## Band gap and net spin moment per atom for a set of crystals that contain fluorine

Listed below are 14 crystals that contain fluorine together with their band gap and net spin moment per atom, as calculated in GPAW 26.7.0 at the PBEsol level. Note for reference: the atomic positions and cells were relaxed with PBE before these calculations were run. The column of mean atomic masses needs no calculation, since it comes straight from the formula. Some of these crystals exist only on paper, and calculations of this kind do not show whether all of them can be made.

| crystal | mean atomic mass (u) | band gap (eV) | net moment per atom (μB) |
|---|---|---|---|
| LiCr2InF8 (I422) | 31 | 0.322 | 0.667 |
| KMnF3 (cubic perovskite) | 30 | 2.198 | 0.000 |
| CrF2 (P4_2/mnm) | 30 | 0.000 | 0.000 |
| KNaNiF4 (I4mm) | 28 | 1.478 | 0.000 |
| CoNiF4 (Cmmm) | 32 | 0.271 | 0.167 |
| HfMnF6 (Fm-3m) | 43 | 2.742 | 0.625 |
| NiSnPF (P4/mmm) | 57 | 0.000 | 0.192 |
| ZnCo3F8 (P2/m) | 33 | 0.243 | 0.750 |
| K2FeCuF6 (P4/mmm) | 31 | 0.000 | 0.454 |
| LiFeF4 (Cmmm) | 23 | 0.628 | 0.833 |
| FeF2 (rutile) | 31 | 0.198 | 0.000 |
| VF2 (rutile) | 30 | 0.509 | 1.000 |
| NaZr2CoF11 (C2/m) | 32 | 0.418 | 0.200 |
| FeSnF4 (Cmmm) | 42 | 0.224 | 0.667 |

The mean net spin moment per atom is 0.120 μB among the 3 crystals that contain nickel and 0.472 μB among those that do not. In this table there is no clear relation between the net spin moment per atom and the band gap.